We calculated the minimum direct gap, ionisation energy and electron affinity of 12 films with (11-20) faces that contain tellurium. The method was r2SCAN, and the program was VASP 6.6.1. All calculations start from structures that PBE had already relaxed.

```
crystal	crystal structure	film	minimum direct gap (eV)	ionisation energy (eV)	electron affinity (eV)
MgCd2Te3(11-20)	P3m1	9.3 Å	2.1	5.760	3.612
ZnTe(11-20)	wurtzite	10.9 Å	2.3	5.573	3.224
Mg2Zn8Te5S5(11-20)	–	8 Å, Te at the surface	2.8	5.871	3.099
PtTeS(11-20)	P3m1	3.8 Å	1.0	4.887	4.075
ZnCdTe2(11-20)	R3m	9.0 Å	1.9	5.566	3.622
Pb2TeS(11-20)	R-3m	8.9 Å	1.6	4.956	3.462
AgSbTe2(11-20)	R-3m	8.7 Å	0.7	4.387	3.973
Y2Te2O(11-20)	P-6m2	6.0 Å	1.0	4.460	3.442
Cd5Te4S(11-20)	R3m	6.9 Å	1.8	5.640	3.805
Pb5TeS4(11-20)	R-3m	8.6 Å	1.6	4.859	3.304
Sn3Te2Se(11-20)	P-3m1	8.9 Å	0.8	4.721	3.933
MgTe(11-20)	wurtzite	9.2 Å	3.3	6.219	2.946
```

Sorting by minimum direct gap roughly sorts the crystals by ionisation energy as well. Where the minimum direct gap is larger, the ionisation energy is usually higher. ZnTe(11-20) and MgCd2Te3(11-20) run against this trend. ZnTe(11-20) has the larger minimum direct gap (2.3 eV against 2.1 eV). Yet its ionisation energy is lower, at 5.573 eV against 5.760 eV. Splitting the table helps here. The 3 crystals that contain magnesium average 2.7 eV in minimum direct gap, and the rest average 1.4 eV.